**Crystals of space group P-3m1, minimum optical phonon frequency, product of resistivity and mean free path and basal-plane Drude plasma energy from calculation**

For 12 crystals of space group P-3m1, the minimum optical phonon frequency, product of resistivity and mean free path and basal-plane Drude plasma energy given below were calculated with PBEsol using the unnamed plane-wave code.

```
crystal   min. optical phonon at Γ (cm⁻¹)  resistivity × mean free path (×10⁻¹⁶ Ω m²)  basal-plane Drude plasma energy (eV)
CaGe2Sn2                             72.7                                      22.590                                  4.75
AuRhSn2                              84.2                                      10.153                                  7.51
LaAl2As2                            101.9                                      11.746                                  5.55
ZrTa2C3                             104.3                                       9.963                                  6.27
Hf3C2N                              104.4                                      15.349                                  5.91
Ta2VC3                              104.8                                       8.867                                  5.53
Ta2MoC3                             106.6                                       8.116                                  6.31
KTiS2                               112.0                                      17.476                                  3.70
Al3Ni2Rh                            140.3                                       8.032                                  6.15
HfTi2C2N                            164.6                                      12.887                                  5.25
Zr2PC                               175.7                                      13.371                                  3.75
Ti2VC3                              196.8                                      12.668                                  4.03
```

A higher basal-plane Drude plasma energy tends to go with a smaller product of resistivity and mean free path. AuRhSn2 departs from this: its basal-plane Drude plasma energy is higher than that of Al3Ni2Rh (7.51 eV against 6.15 eV), yet its product of resistivity and mean free path is larger (10.153 ×10⁻¹⁶ Ω m² against 8.032 ×10⁻¹⁶ Ω m²). Of the crystals listed, CaGe2Sn2 has the largest product of resistivity and mean free path (22.590 ×10⁻¹⁶ Ω m²) and Al3Ni2Rh the smallest product of resistivity and mean free path (8.032 ×10⁻¹⁶ Ω m²).